Listed below are 9 crystals that contain vanadium together with their mean nearest-neighbour distance and maximum zone-centre phonon frequency without LO shift. The values come from PBEsol calculations performed in VASP.

```
crystal	structure	mean nearest-neighbour distance (Å)	max. phonon at Γ, no LO shift (cm⁻¹)
VPt3	Cu3Au type	2.74	187.02
TiVGe2	Pmm2	2.63	346.91
Li2VMoO4	C2/m	2.03	648.23
ZrV2Co2	I4/mmm	2.40	315.59
VWN	R3m	2.05	643.92
VInCd2O6	C2/m	1.96	730.12
VZn3	Cu3Au type	2.66	276.80
ZrVSi2	P4/mmm	2.55	448.93
V3Sn	Pm-3n	2.52	264.29
```

Taken as a whole, the entries with a higher maximum zone-centre phonon frequency without LO shift show a smaller mean nearest-neighbour distance in most cases. The trend does not hold for TiVGe2 and V3Sn. Although the maximum zone-centre phonon frequency without LO shift of TiVGe2 is higher (346.91 cm⁻¹ compared with 264.29 cm⁻¹), its mean nearest-neighbour distance of 2.63 Å is larger than the 2.52 Å of V3Sn.